# Crystals of space group C2/m: shear modulus and Poisson's ratio

The table holds the shear modulus and Poisson's ratio of 7 crystals of space group C2/m. All values are my own calculations with MACE-MPA-0, run in MACE.

```
crystal	shear modulus (GPa)	Poisson's ratio
Sc3GaN4	121	0.25
V5WN6	107	0.33
NiCu2Pt	67	0.33
Sc2Sn2O7	36	0.35
KHf2BiO6	35	0.34
Mg2CuHg3O6	30	0.35
HfGeO4	28	0.41
```

There is a tendency for the Poisson's ratio to be lower in crystals whose shear modulus is higher, but it does not hold for every pair. Compare Sc2Sn2O7 with KHf2BiO6: the first has the higher shear modulus (36 GPa against 35 GPa) and still the higher Poisson's ratio (0.35 against 0.34).